Calculations with LDA in VASP 6.6.1 gave the maximum atomic spin moments listed here. The table holds 10 crystals that contain iron. The crystal structures were relaxed beforehand with PBEsol. Mean atomic mass comes from the formula alone. No calculation is needed.

| crystal | mean atomic mass (u) | max. spin moment of an atom (μB) |
|---|---|---|
| KFeCl3 (Pnma) | 40.26 | 3.5 |
| FeTeO4 (Cmmm) | 41.24 | 3.6 |
| ScFe2 (P6_3/mmc) | 52.22 | 1.2 |
| FeCo (P2_1/m) | 57.39 | 2.5 |
| FeNi3 (Cu3Au type) | 57.98 | 2.7 |
| KNaMn2Fe2As4 (Cmm2) | 58.33 | 1.5 |
| FeNi6Pt (Cmmm) | 75.39 | 2.7 |
| FeMo2 (CdI2 type) | 82.58 | 2.1 |
| MnFe2Pd8Pt (Pmm2) | 101.09 | 3.7 |
| InFe3Ir4 (Pmmm) | 131.40 | 2.9 |

The largest maximum atomic spin moment in the table belongs to MnFe2Pd8Pt. The smallest belongs to ScFe2. Knowing the maximum atomic spin moment of a crystal here does not help to guess its mean atomic mass.